For 18 crystals that contain magnesium, the table reports formation energy, density, mean nearest-neighbour distance and band gap. All entries come from LDA calculations run in SIESTA.

```json
[
  {"crystal": "Mg2In2HgBi", "structure": "Pm", "formation energy (eV/atom)": -0.136, "density (g/cm³)": 8.173, "mean nearest-neighbour distance (Å)": 2.97, "band gap (eV)": 0.000},
  {"crystal": "CaMg14W", "structure": "P-6m2", "formation energy (eV/atom)": 0.171, "density (g/cm³)": 2.757, "mean nearest-neighbour distance (Å)": 2.97, "band gap (eV)": 0.000},
  {"crystal": "Mg2GaIn2Hg", "structure": "Pm", "formation energy (eV/atom)": -0.154, "density (g/cm³)": 7.306, "mean nearest-neighbour distance (Å)": 2.88, "band gap (eV)": 0.000},
  {"crystal": "Mg3ZnPt3Sn", "structure": "Pmm2", "formation energy (eV/atom)": -0.435, "density (g/cm³)": 10.812, "mean nearest-neighbour distance (Å)": 2.73, "band gap (eV)": 0.000},
  {"crystal": "MgCd2TeSe2", "structure": "Cmc2_1", "formation energy (eV/atom)": -0.640, "density (g/cm³)": 5.234, "mean nearest-neighbour distance (Å)": 2.60, "band gap (eV)": 0.716},
  {"crystal": "Mg6SeS5", "structure": "P-62m", "formation energy (eV/atom)": -1.623, "density (g/cm³)": 3.005, "mean nearest-neighbour distance (Å)": 2.57, "band gap (eV)": 3.025},
  {"crystal": "Mg2PI", "structure": "P3m1", "formation energy (eV/atom)": -0.745, "density (g/cm³)": 2.957, "mean nearest-neighbour distance (Å)": 2.54, "band gap (eV)": 1.187},
  {"crystal": "Mg2Zn2Te3S", "structure": "Pmm2", "formation energy (eV/atom)": -0.658, "density (g/cm³)": 4.475, "mean nearest-neighbour distance (Å)": 2.53, "band gap (eV)": 1.185},
  {"crystal": "Mg2Zn4Se5S", "structure": "P3m1", "formation energy (eV/atom)": -0.817, "density (g/cm³)": 4.454, "mean nearest-neighbour distance (Å)": 2.44, "band gap (eV)": 1.629},
  {"crystal": "MgRuAs2", "structure": "R3m", "formation energy (eV/atom)": 0.189, "density (g/cm³)": 4.994, "mean nearest-neighbour distance (Å)": 2.40, "band gap (eV)": 0.000},
  {"crystal": "MgZn2CdS4", "structure": "P3m1", "formation energy (eV/atom)": -0.976, "density (g/cm³)": 3.904, "mean nearest-neighbour distance (Å)": 2.36, "band gap (eV)": 1.795},
  {"crystal": "CaMg2PN", "structure": "P4/mmm", "formation energy (eV/atom)": -1.100, "density (g/cm³)": 2.771, "mean nearest-neighbour distance (Å)": 2.30, "band gap (eV)": 0.283},
  {"crystal": "MgSnSeC", "structure": "R3m", "formation energy (eV/atom)": 0.432, "density (g/cm³)": 4.526, "mean nearest-neighbour distance (Å)": 2.25, "band gap (eV)": 0.000},
  {"crystal": "LiMgN", "structure": "half-Heusler", "formation energy (eV/atom)": -1.033, "density (g/cm³)": 2.503, "mean nearest-neighbour distance (Å)": 2.14, "band gap (eV)": 2.465},
  {"crystal": "NaMgF3", "structure": "cubic perovskite", "formation energy (eV/atom)": -3.608, "density (g/cm³)": 3.039, "mean nearest-neighbour distance (Å)": 2.08, "band gap (eV)": 6.002},
  {"crystal": "Mg2ZnCdSO3", "structure": "Pm", "formation energy (eV/atom)": -1.908, "density (g/cm³)": 4.383, "mean nearest-neighbour distance (Å)": 2.02, "band gap (eV)": 0.713},
  {"crystal": "MgZn2CdO4", "structure": "R3m", "formation energy (eV/atom)": -1.897, "density (g/cm³)": 5.541, "mean nearest-neighbour distance (Å)": 1.97, "band gap (eV)": 0.436},
  {"crystal": "MgGeO3", "structure": "Cmcm", "formation energy (eV/atom)": -2.478, "density (g/cm³)": 5.321, "mean nearest-neighbour distance (Å)": 1.93, "band gap (eV)": 2.704}
]
```

Across the table, mean nearest-neighbour distance mostly increases along with formation energy, so a higher formation energy tends to mean a larger mean nearest-neighbour distance. For MgSnSeC (formation energy 0.432 eV/atom, mean nearest-neighbour distance 2.25 Å) and Mg6SeS5 (formation energy −1.623 eV/atom, mean nearest-neighbour distance 2.57 Å), the tendency fails: the higher formation energy belongs to MgSnSeC, yet its mean nearest-neighbour distance is smaller.